In the table, 12 crystals of space group P-62m are given with their density and density of states near the Fermi level, which were obtained from PBE calculations in Quantum ESPRESSO 7.5.

```
crystal   density (g/cm³)  DOS within 0.2 eV of the Fermi level (states/eV per atom)
ZrZnP                 6.4                                                        0.6
Zr6Ga2Ag              7.0                                                        1.1
TiPdGe                7.9                                                        0.5
CoMoSi                8.0                                                        1.1
NiPdP                 8.5                                                        0.7
PdRuSi                9.2                                                        0.9
CoMoGe                9.3                                                        0.9
Pd6Si2Ge              9.6                                                        0.2
LaInPt               10.2                                                        0.7
MnPtP                10.9                                                        0.7
FePtP                11.2                                                        0.8
NiRu2                11.2                                                        1.2
```

When the density and the density of states near the Fermi level are compared across the table, no consistent relation is found. Among the listed crystals, 3 contain platinum. Their mean density is 10.8 g/cm³, against 8.6 g/cm³ for the others. TiPdGe and CoMoSi have nearly the same density (7.9 g/cm³ and 8.0 g/cm³) but clearly different density of states near the Fermi level values (0.5 states/eV per atom and 1.1 states/eV per atom). PBE usually gives volumes slightly larger than measured ones, and so densities that are slightly too low.